The mean nearest-neighbour distance and formation energy given here for 9 crystals that contain phosphorus were obtained by calculation, using AM05 as implemented in SIESTA. The mean atomic mass in the table is not a result of the calculations. It follows directly from the chemical formula.

```
crystal           mean nearest-neighbour distance (Å)  mean atomic mass (u)  formation energy (eV/atom)
AlGa3As3P (Cm)                                  2.422                    61                     -0.3761
In4As2PN (P1)                                   2.400                    82                     -0.0811
Al2PN (P3m1)                                    2.033                    25                     -0.6668
Ga3In5P8 (C2)                                   2.449                    64                     -0.0577
AlGa3Sb3P (Cm)                                  2.521                    79                     -0.1715
TaCrP8 (C2)                                     2.240                    48                     -0.3500
Ga5AsP4 (I-4m2)                                 2.384                    55                     -0.3830
Ga3InAsP3 (P3m1)                                2.410                    61                     -0.3049
K4HgP2 (R-3m)                                   2.904                    60                     -0.4261
```

The highest formation energy in the table belongs to Ga3In5P8, at -0.0577 eV/atom. The lowest belongs to Al2PN, at -0.6668 eV/atom. There is a tendency, with some exceptions, for the mean atomic mass to be higher in crystals where the formation energy is higher. TaCrP8 and K4HgP2 go against this tendency. The formation energy of TaCrP8 (-0.3500 eV/atom) is higher than that of K4HgP2 (-0.4261 eV/atom), yet its mean atomic mass (48 u) is lower than the mean atomic mass of K4HgP2 (60 u). The 3 crystals that contain indium have a mean formation energy of -0.1479 eV/atom, and the others one of -0.3956 eV/atom.